Crystals of three elements: computed volume per atom, maximum zone-centre phonon frequency without LO shift, minimum optical phonon frequency and shear modulus

The table lists 12 crystals of three elements. For each, the volume per atom, maximum zone-centre phonon frequency without LO shift, minimum optical phonon frequency and shear modulus come from PET-OMat-S calculations run in UPET 0.3.1.

```
crystal    structure  volume per atom (Å³)  max. phonon at Γ, no LO shift (cm⁻¹)  min. optical phonon at Γ (cm⁻¹)  shear modulus (GPa)
ZrMnO3           R3c                12.545                                 709.5                            133.4                 65.0
CoPdSi2       Pmc2_1                13.286                                 405.0                            114.1                 79.3
CrRu6Mo         Pmm2                13.780                                 234.4                            111.6                137.6
Al4RhRu3       Im-3m                13.531                                 343.9                            107.4                100.0
SrCaH4        Pmn2_1                13.415                                1081.4                             93.8                 29.9
Fe3NiB2         Fmm2                 8.995                                 522.6                             91.7                112.5
TaW7N8          Fmm2                10.448                                 591.1                             82.6                144.1
Co2Ni3Pd        P3m1                11.696                                 286.0                             66.0                 89.4
PdPtSn8         C222                24.892                                 151.8                             46.1                 20.9
BaCaSb4           Pm                32.981                                 172.1                             41.2                 17.6
Nd2Zn3Tl3       Pmmm                24.576                                 123.3                             33.0                 21.7
Zn5Te4Se         R3m                28.365                                 209.8                             28.0                 20.9
```

TaW7N8 has the highest shear modulus in the table (144.1 GPa). The lowest shear modulus belongs to BaCaSb4 (17.6 GPa). In most cases, the crystal with the larger volume per atom has the lower shear modulus. Compare CrRu6Mo with ZrMnO3: volume per atom 13.780 Å³ against 12.545 Å³, shear modulus 137.6 GPa against 65.0 GPa. The volume per atom of CrRu6Mo is larger, and still its shear modulus is higher. Close in volume per atom (13.531 Å³ for Al4RhRu3, 13.415 Å³ for SrCaH4), the two differ clearly in shear modulus: 100.0 GPa and 29.9 GPa.